**A table of density of states near the Fermi level and work function for films that contain aluminium**

We calculated the density of states near the Fermi level and work function for 19 films that contain aluminium and collected the results in the table below. The method was LDA, and the program was CP2K. Before these calculations, the crystal structures had been relaxed with PBE.

```
crystal          crystal structure    film  DOS within 0.2 eV of the Fermi level (states/eV per atom)  work function (eV)
TiAl(110)                   P4/mmm   6.0 Å                                                       1.31                4.11
AlCo(001)                    P2_13  11.5 Å                                                       1.16                4.61
Zr2Al(101)                  I4/mcm  16.9 Å                                                       1.14                3.91
Ti3Al2Ga(001)                 P2/m  13.9 Å                                                       1.10                4.53
TiAl4(001)                    Immm   7.0 Å                                                       1.05                4.66
V2AlC(10-10)              P6_3/mmc   7.6 Å                                                       0.94                4.18
TiAl3(100)                  I4/mmm   5.8 Å                                                       0.89                4.42
Al2CoNi(110)                P4/mmm   4.1 Å                                                       0.80                4.85
TiAl3Ni2(10-10)              P-3m1   9.7 Å                                                       0.73                4.17
AlInBi2(11-20)                R-3m   8.5 Å                                                       0.58                4.47
YAlSi(110)                    Cmcm   7.5 Å                                                       0.57                4.11
ZrAl3(100)                  I4/mmm   8.0 Å                                                       0.55                4.43
Al2CoAg(110)                P4/mmm   8.2 Å                                                       0.50                4.89
Al12Mo(001)                   Im-3  11.4 Å                                                       0.45                4.16
Ca3Al2GaSb(100)               Imm2   6.5 Å                                                       0.44                3.66
LaAlGe(110)                 I4_1md   6.2 Å                                                       0.43                3.63
TiAlC2(10-10)                 R-3m   5.3 Å                                                       0.39                4.04
Al3Ag(110)                    P2/c  14.3 Å                                                       0.33                4.39
AlCu(001)                     C2/m  21.6 Å                                                       0.30                4.71
```

We also compared the work function with the density of states near the Fermi level, but in this table the two showed no clear relation. TiAl3(100) and Al3Ag(110) had nearly the same work function (4.42 eV and 4.39 eV), but their density of states near the Fermi level differed clearly: 0.89 states/eV per atom against 0.33 states/eV per atom. The 3 crystals that contain cobalt had a mean work function of 4.78 eV. For the other crystals the mean was 4.22 eV.